The following table gives density, elastic constant C11 and mean nearest-neighbour distance for 18 crystals that contain copper. The values were obtained from PBE calculations performed with VASP.

```
crystal           structure  density (g/cm³)  C11 (GPa)  mean nearest-neighbour distance (Å)
NaCuI2               P4/mmm             4.97       40.9                                3.052
InCu                 P4/mmm             8.30       73.4                                2.876
MgCuSb         half-Heusler             5.70      102.8                                2.707
CsCuCl3    cubic perovskite             4.05       52.9                                2.700
Cu2Te          antifluorite             7.18       69.3                                2.674
CuI                wurtzite             5.62       60.2                                2.632
TiGaCu6              P4/mmm             7.97      156.9                                2.604
AlCu2Ru               F-43m             8.17      192.3                                2.563
CuRu              CsCl type            10.57      229.7                                2.561
NiCu3            Cu3Au type             8.89      187.7                                2.545
FeCu3                P4/mmm             8.55      239.6                                2.542
TiCu              NiAs type             5.62      108.8                                2.479
CoCu                 P4/nmm             8.86      271.5                                2.474
LiCuCl2                P3m1             2.88       49.7                                2.356
NaCuF2               P4/mmm             4.17       72.8                                2.275
CeCuGeH               P-3m1             7.34      196.3                                2.134
Al2CuO4              spinel             4.43      210.7                                1.936
GaInCu2O4             P-3m1             6.06      171.6                                1.927
```

Of all entries, the elastic constant C11 is highest for CoCu, at 271.5 GPa, and lowest for NaCuI2, at 40.9 GPa. Crystals with a higher density tend to have a higher elastic constant C11 as well.

The tendency does not hold for InCu and Al2CuO4. Although InCu has a higher density (8.30 g/cm³, against 4.43 g/cm³ for Al2CuO4), its elastic constant C11 of 73.4 GPa is lower than the 210.7 GPa of Al2CuO4. InCu (density 8.30 g/cm³, elastic constant C11 73.4 GPa) and AlCu2Ru (density 8.17 g/cm³, elastic constant C11 192.3 GPa) are nearly matched in the first property and distinct in the second.